Surface energy, density of states near the Fermi level and work function for a set of films that contain carbon

Below are 15 films that contain carbon with their surface energy, density of states near the Fermi level and work function. I computed every value in VASP at the PBE level.

```
crystal           crystal structure    film  surface energy (J/m²)  DOS within 0.2 eV of the Fermi level (states/eV per atom)  work function (eV)
Zr2HfCN2(001)                  Immm   9.8 Å                    2.3                                                      0.400                 2.5
TiNbCN(110)                  P4/mmm   8.8 Å                    1.3                                                      0.411                 3.3
Nb2C(10-10)               CdI2 type   5.4 Å                    3.0                                                      1.036                 3.4
ZrNb3C4(11-20)                 R-3m   8.0 Å                    3.0                                                      0.365                 3.6
TiNbAlC(11-20)                P-6m2   4.6 Å                    2.5                                                      0.712                 3.7
Ti4Al2CN(10-10)               P-3m1   7.9 Å                    2.5                                                      0.747                 3.9
NbSiC2(11-20)                   R3m   9.6 Å                    1.7                                                      0.327                 3.9
TiNbC2(10-10)                  R-3m   5.4 Å                    3.6                                                      0.635                 4.0
TiTa2NbC4(11-20)                R3m   4.7 Å                    3.4                                                      0.641                 4.0
Ta2VC3(001)                    Immm  14.0 Å                    3.4                                                      0.594                 4.0
TiVC2(11-20)                   R-3m   6.0 Å                    3.2                                                      0.489                 4.0
MoC(11-20)                  WC type   8.7 Å                    3.3                                                      0.465                 4.2
Si2GeSnC2(100)                I-4m2   7.0 Å                    1.2                                                      0.250                 4.5
Ta4C5(001)                     I4/m   8.8 Å                    1.4                                                      0.405                 4.5
Si3C(11-20)                     R3m   5.1 Å                    1.0                                                      0.384                 5.0
```

The work function is largest for Si3C(11-20), at 5.0 eV, and smallest for Zr2HfCN2(001), at 2.5 eV. I could not find a clear link between the work function and the density of states near the Fermi level in these data. The 3 crystals that contain nitrogen have a mean work function of 3.2 eV, the others one of 4.1 eV.